## Maximum gap near the Fermi level, change in volume per atom and distance to the site's neighbours of point defects in crystals that contain molybdenum

For 9 point defects in crystals that contain molybdenum, we calculated maximum gap near the Fermi level, change in volume per atom and distance to the site's neighbours with rev-vdW-DF2 in CP2K. The results are in the table.

| crystal | crystal structure | defect | max. gap near the Fermi level (eV) | change in volume (%) | mean distance to neighbours (Å) |
|---|---|---|---|---|---|
| WMoTe2Se2 | P-6m2 | Bi-doped, cell of 24 atoms | 0.214 | 0.1 | 2.9036 |
| WMoTe4 | P-3m1 | 4.17% P | 0.238 | -1.5 | 2.4286 |
| MoS2 | P6_3/mmc | 12.5% Hf | 0.362 | 1.7 | 2.4879 |
| MoSeS | P6_3mc | I-doped, +1.5% biaxial strain in the (0001) plane, cell of 24 atoms | 0.477 | 2.9 | 2.8190 |
| Mo4TeSe3S4 | Pm | 12.5% Nb | 0.498 | 0.4 | 2.4865 |
| Mo4Se7S | R3m | I-doped, cell of 24 atoms | 0.558 | 2.5 | 2.8438 |
| MoTe2 | P6_3/mmc | Ta-doped, +1% biaxial strain in the (0001) plane, cell of 24 atoms | 0.653 | -0.6 | 2.7813 |
| WMoS4 | P-6m2 | 11.1% Sc, −0.5% biaxial strain in the (0001) plane | 0.905 | -0.8 | 2.4794 |
| WMoSe3S | P3m1 | 25% Bi | 0.908 | 4.5 | 2.8859 |

Crystals with a larger change in volume per atom mostly have a larger distance to the site's neighbours as well. Not all crystals follow this. I-doped MoSeS has a larger change in volume per atom than Bi-doped WMoTe2Se2, 2.9 % against 0.1 %. Its distance to the site's neighbours, 2.8190 Å, is still smaller than the 2.9036 Å of Bi-doped WMoTe2Se2. For the 5 crystals that contain selenium, the distance to the site's neighbours averages 2.7878 Å. The remaining crystals average 2.5443 Å. Bi-doped WMoTe2Se2 has the largest distance to the site's neighbours, at 2.9036 Å. WMoTe4 with 4.17% P has the smallest distance to the site's neighbours, at 2.4286 Å.